Calculated longitudinal speed of sound, melting point and maximum zone-centre phonon frequency without LO shift of crystals that contain lanthanum

For this screening we calculated the longitudinal speed of sound, melting point and maximum zone-centre phonon frequency without LO shift of 6 crystals that contain lanthanum using PBEsol as implemented in VASP, and the results are collected in the table. Melting was simulated with a machine-learned potential, and the result corrected to PBEsol.

```
crystal    structure  longitudinal speed of sound (km/s)  melting point (K)  max. phonon at Γ, no LO shift (cm⁻¹)
LaSi            Pnma                                4.82               1649                                   319
LaAg       CsCl type                                3.13               1134                                   103
LaHg2         P6/mmm                                2.93               1191                                   121
LaHg       CsCl type                                2.85               1437                                    80
LaAl2    cubic Laves                                5.28               1668                                   330
LaGa2         P6/mmm                                4.73               1620                                   247
```

At the top of the range, the melting point of LaAl2 is highest, at 1668 K. At the bottom sits LaAg, with 1134 K. Sorting the table by maximum zone-centre phonon frequency without LO shift shows that the melting point mostly increases along with it, in the sense that a higher maximum zone-centre phonon frequency without LO shift tends to go with a higher melting point. Compare LaAg with LaHg: the maximum zone-centre phonon frequency without LO shift is higher for LaAg (103 cm⁻¹ against 80 cm⁻¹), while the melting point is lower (1134 K against 1437 K).